Table of longitudinal speed of sound, Young's modulus and elastic constant C11 for crystals of four elements

Each row is one of 10 crystals of four elements. The columns hold longitudinal speed of sound, Young's modulus and elastic constant C11. The values come from SevenNet-l3i5 calculations run in SevenNet.

| crystal | longitudinal speed of sound (km/s) | Young's modulus (GPa) | C11 (GPa) |
|---|---|---|---|
| CaHfSO2 (P4/mmm) | 6.02 | 159.86 | 344.75 |
| Y2Sc2InN5 (R3m) | 7.39 | 250.05 | 324.32 |
| NaYGe2O6 (P4/mmm) | 7.55 | 254.85 | 296.17 |
| NaLaZr2O6 (P4/mmm) | 6.99 | 178.89 | 288.80 |
| Ca2ZrTiO6 (P4/mmm) | 8.40 | 222.00 | 278.34 |
| Sr2NbAlO6 (Fm-3m) | 7.40 | 233.93 | 267.86 |
| Ga4Sb2AsP (R3m) | 4.03 | 63.83 | 87.31 |
| Y4SbAsS3 (P-6m2) | 4.35 | 50.12 | 80.96 |
| LiGa2CuSe4 (I-4) | 3.84 | 49.95 | 60.01 |
| CdHg4Te4Se (I-4) | 2.70 | 32.19 | 47.65 |

A higher longitudinal speed of sound tends to go with a higher Young's modulus. Ca2ZrTiO6 and Y2Sc2InN5 are one exception to this. The longitudinal speed of sound of Ca2ZrTiO6 is higher (8.40 km/s against 7.39 km/s). Its Young's modulus is lower (222.00 GPa against 250.05 GPa). The Young's modulus ranges from 32.19 GPa for CdHg4Te4Se to 254.85 GPa for NaYGe2O6. The 5 crystals that contain oxygen have a mean Young's modulus of 209.91 GPa. The others have a mean of 89.23 GPa.